## On the surface energy, work function and mean nearest-neighbour distance of films that contain tin

Calculations with GPAW at the PBEsol level furnish the surface energy, work function and mean nearest-neighbour distance of the 7 films that contain tin collected in the following table.

<table>
<tr><th>crystal</th><th>crystal structure</th><th>film</th><th>surface energy (J/m²)</th><th>work function (eV)</th><th>mean nearest-neighbour distance (Å)</th></tr>
<tr><td>Si2GeSnC2(010)</td><td>Cm</td><td>5.1 Å</td><td>1.488</td><td>5.0</td><td>1.986</td></tr>
<tr><td>Ni2CuSn(100)</td><td>Ama2</td><td>4.2 Å</td><td>1.373</td><td>4.7</td><td>2.485</td></tr>
<tr><td>Si3GeSnC3(11-20)</td><td>P3m1</td><td>5.0 Å</td><td>1.216</td><td>4.8</td><td>1.909</td></tr>
<tr><td>SiSn3(110)</td><td>I-42d</td><td>8.4 Å</td><td>0.571</td><td>4.3</td><td>2.715</td></tr>
<tr><td>ZnSnSb2(110)</td><td>I-42d</td><td>6.7 Å</td><td>0.555</td><td>4.7</td><td>2.667</td></tr>
<tr><td>SnS(110)</td><td>rock salt</td><td>10.1 Å</td><td>0.474</td><td>4.0</td><td>2.737</td></tr>
<tr><td>SiGeSn2(010)</td><td>Cm</td><td>5.5 Å</td><td>0.418</td><td>4.3</td><td>2.714</td></tr>
</table>

Of the crystals in the table, Si2GeSnC2(010) has the highest surface energy, at 1.488 J/m², and SiGeSn2(010) the lowest, at 0.418 J/m². A higher surface energy tends to accompany a larger work function in this table. Compare Ni2CuSn(100) with Si3GeSnC3(11-20): the surface energy is higher for Ni2CuSn(100) (1.373 J/m², against 1.216 J/m²), whereas the work function is smaller (4.7 eV, against 4.8 eV).